### Table of mean nearest-neighbour distance, density of states near the Fermi level and surface energy for films with (001) faces

The table below lists 7 films with (001) faces. For each crystal it gives the mean nearest-neighbour distance, density of states near the Fermi level and surface energy. All values were calculated with r2SCAN in the unnamed plane-wave code.

| crystal | crystal structure | film | mean nearest-neighbour distance (Å) | DOS within 0.2 eV of the Fermi level (states/eV per atom) | surface energy (J/m²) |
|---|---|---|---|---|---|
| NbB(001) | Cmcm | 9.5 Å | 2.07 | 0.265 | 3.3 |
| NbC(001) | rock salt | 9.0 Å | 2.14 | 0.367 | 1.5 |
| NiSi(001) | Pnma | 11.0 Å | 2.26 | 0.358 | 2.1 |
| PtSi(001) | Pnma | 9.0 Å | 2.39 | 0.376 | 1.6 |
| Cu(001) | fcc | 8.9 Å | 2.49 | 0.306 | 1.8 |
| Ta8Au(001) | I4/mmm | 5.1 Å | 2.72 | 1.163 | 2.9 |
| Y(001) | fcc | 10.0 Å | 3.46 | 2.203 | 1.0 |

- Which crystal has the largest mean nearest-neighbour distance? The answer is Y(001), with 3.46 Å. The smallest mean nearest-neighbour distance is found for NbB(001), with 2.07 Å.
- There is a tendency in the table. Crystals with a higher density of states near the Fermi level generally show a larger mean nearest-neighbour distance. It holds for most crystals, but not necessarily for all.
- Be careful with this trend. For NbC(001), the density of states near the Fermi level is 0.367 states/eV per atom and the mean nearest-neighbour distance is 2.14 Å. For Cu(001), the density of states near the Fermi level is 0.306 states/eV per atom and the mean nearest-neighbour distance is 2.49 Å. Here the higher density of states near the Fermi level comes with a mean nearest-neighbour distance that is smaller.